### Crystals that contain niobium: formation energy and volume per atom

The table lists the formation energy and volume per atom of 9 crystals that contain niobium, calculated with PBE in VASP.

| crystal | structure | formation energy (eV/atom) | volume per atom (Å³) |
|---|---|---|---|
| TaNbV2O8 | P-1 | -2.57 | 11.22 |
| HfNbIr2O8 | C2/m | -1.92 | 11.70 |
| Nb3FeCo8 | P6_3mc | -0.10 | 12.43 |
| NbCo2MoSi2 | Pmn2_1 | -0.62 | 13.00 |
| NbWSiC | P4/mmm | 0.37 | 13.66 |
| Ba4Nb2O9 | P-3m1 | -2.90 | 17.30 |
| Nb3Mo | Fm-3m | -0.06 | 17.37 |
| Ti2NbVSe8 | Pmmm | -0.79 | 22.76 |
| Rb3NbSe4 | I-42m | -1.06 | 46.88 |

The formation energy gives no clear guide to the volume per atom here. Rb3NbSe4 has the largest volume per atom in the table, 46.88 Å³. TaNbV2O8 has the smallest volume per atom, 11.22 Å³.